We begin with a table of 9 crystals of space group P-43m. It shows the Poisson's ratio and density of each crystal, calculated in VASP 6.6.1 with r2SCAN.

| crystal | Poisson's ratio | density (g/cm³) |
|---|---|---|
| In4PN3 | 0.32 | 6.183 |
| AlIn3N4 | 0.31 | 6.272 |
| In4SbAs3 | 0.29 | 5.544 |
| Al3GaSb4 | 0.25 | 4.503 |
| Ga4PN3 | 0.25 | 5.448 |
| Al4PN3 | 0.25 | 2.988 |
| Ga4Sb3P | 0.24 | 5.297 |
| Si3P4 | 0.19 | 2.643 |
| B4PN3 | 0.14 | 3.288 |

The table suggests a connection between density and Poisson's ratio. Crystals with a higher density usually show a higher Poisson's ratio as well. The tendency does not hold for every pair. Compare Ga4Sb3P and Al4PN3: Ga4Sb3P has the higher density (5.297 g/cm³ against 2.988 g/cm³), while its Poisson's ratio is lower (0.24 against 0.25).

Among these crystals, the Poisson's ratio is highest for In4PN3 and lowest for B4PN3, with values of 0.32 and 0.14 respectively. If we separate the 3 crystals that contain indium from the rest, we find an average Poisson's ratio of 0.31 for this group and 0.22 for the remaining crystals.